Crystals of space group I4mm: mean nearest-neighbour distance and density

Using the unnamed code at the PBE level, we calculated the mean nearest-neighbour distance and density of 13 crystals of space group I4mm. The values are listed below. Unlike the other columns, the mean atomic mass was not calculated. It is fixed by the formula of each crystal.

| crystal | mean nearest-neighbour distance (Å) | density (g/cm³) | mean atomic mass (u) |
|---|---|---|---|
| BaPtSb3 | 2.910 | 8.10 | 140 |
| SnPb2TeS2 | 2.855 | 6.51 | 121 |
| TaSiGe | 2.734 | 9.99 | 94 |
| CuPt2Mo2 | 2.713 | 14.50 | 129 |
| Ta3MoSi4Ge4 | 2.707 | 9.41 | 87 |
| BaSrMoO4 | 2.192 | 6.08 | 55 |
| BaSrRuO4 | 2.180 | 6.33 | 56 |
| BaCaTiO4 | 2.136 | 4.83 | 41 |
| ZrNbVN3 | 2.108 | 7.07 | 46 |
| ZrNbAlN3 | 2.091 | 6.59 | 42 |
| SrCaRuO4 | 2.085 | 5.23 | 42 |
| BaSrTi2O6 | 2.074 | 5.40 | 42 |
| SrMgVO4 | 1.970 | 4.41 | 32 |

BaPtSb3 has the largest mean nearest-neighbour distance in the table, at 2.910 Å, whereas the smallest mean nearest-neighbour distance belongs to SrMgVO4, at 1.970 Å. If the crystals are compared in pairs, the one with the higher mean atomic mass usually also has the larger mean nearest-neighbour distance. ZrNbAlN3 and BaCaTiO4 go against this tendency. The mean atomic mass is higher for ZrNbAlN3 (42 u) than for BaCaTiO4 (41 u), whereas the mean nearest-neighbour distance of ZrNbAlN3, 2.091 Å, is smaller than that of BaCaTiO4, 2.136 Å.